### Maximum gap near the Fermi level, change in volume per atom and distance to the site's neighbours for a set of point defects in crystals that contain silicon

For 10 point defects in crystals that contain silicon, the maximum gap near the Fermi level, change in volume per atom and distance to the site's neighbours were calculated with PBE using Quantum ESPRESSO. The results are collected in the following table.

| crystal | crystal structure | defect | max. gap near the Fermi level (eV) | change in volume (%) | mean distance to neighbours (Å) |
|---|---|---|---|---|---|
| Si2PbC3 | Imm2 | P-doped, cell of 30 atoms | 0.445 | -0.4 | 1.838 |
| Si2GeN4 | I-42d | C-doped, cell of 28 atoms | 1.460 | 1.2 | 1.862 |
| SiGe3O8 | P2/m | 3.12% N | 0.996 | 0.5 | 1.890 |
| SiC | zinc blende | 6.25% N | 1.198 | -0.8 | 1.918 |
| SiO2 | P4_2/mnm | F-doped, −3.6% biaxial strain in the (001) plane, cell of 24 atoms | 4.730 | 3.1 | 1.938 |
| Si6GeC5 | P31m | P-doped, cell of 36 atoms | 0.682 | 0.2 | 2.037 |
| TiSiO4 | Pnc2 | Zr-doped, cell of 24 atoms | 2.354 | 2.7 | 2.091 |
| Si7GeSn2 | Cm | 7.14% B | 0.271 | -4.4 | 2.179 |
| Si3Ge | R-3m | Ga-doped, cell of 32 atoms | 0.378 | 0.1 | 2.406 |
| HfPtSi | half-Heusler | 25% Co | 1.039 | -3.5 | 2.520 |

Of the crystals in the table, F-doped SiO2 has the largest maximum gap near the Fermi level (4.730 eV) and Si7GeSn2 with 7.14% B the smallest (0.271 eV). On the whole, the change in volume per atom is larger where the maximum gap near the Fermi level is larger, though the tendency is not strict. SiC with 6.25% N and P-doped Si6GeC5 run against this tendency. SiC with 6.25% N has the larger maximum gap near the Fermi level of the two (1.198 eV against 0.682 eV), yet its change in volume per atom is smaller (-0.8 % against 0.2 %). Averaged over the 3 crystals that contain oxygen, the maximum gap near the Fermi level is 2.693 eV. For the others the average is 0.782 eV.